# Table of crystals of space group Cm with bulk modulus, mean nearest-neighbour distance and Debye temperature

Each row of the table is one of 8 crystals of space group Cm. The columns give the bulk modulus, mean nearest-neighbour distance and Debye temperature. These are results of PBEsol calculations in the unnamed code.

| crystal | bulk modulus (GPa) | mean nearest-neighbour distance (Å) | elastic Debye temperature (K) |
|---|---|---|---|
| Cs2LiGaHF5 | 23.6 | 2.10 | 199.40 |
| Al4In2Sb4AsP | 54.1 | 2.60 | 264.24 |
| Ga3BSb3N | 56.4 | 2.13 | 236.37 |
| AlGaIn2P4 | 75.7 | 2.40 | 362.67 |
| Ga5AsP4 | 81.7 | 2.36 | 409.50 |
| Al2Ga3InAs4N2 | 92.3 | 2.13 | 379.07 |
| ZrHf3Si8 | 138.0 | 2.55 | 484.34 |
| VMoSiGe3 | 172.6 | 2.61 | 572.40 |

Crystals with a higher Debye temperature mostly have a higher bulk modulus as well. Not every pair follows the trend. For Al4In2Sb4AsP, the Debye temperature is 264.24 K and the bulk modulus is 54.1 GPa. For Ga3BSb3N, they are 236.37 K and 56.4 GPa. So Al4In2Sb4AsP has the higher Debye temperature but the lower bulk modulus.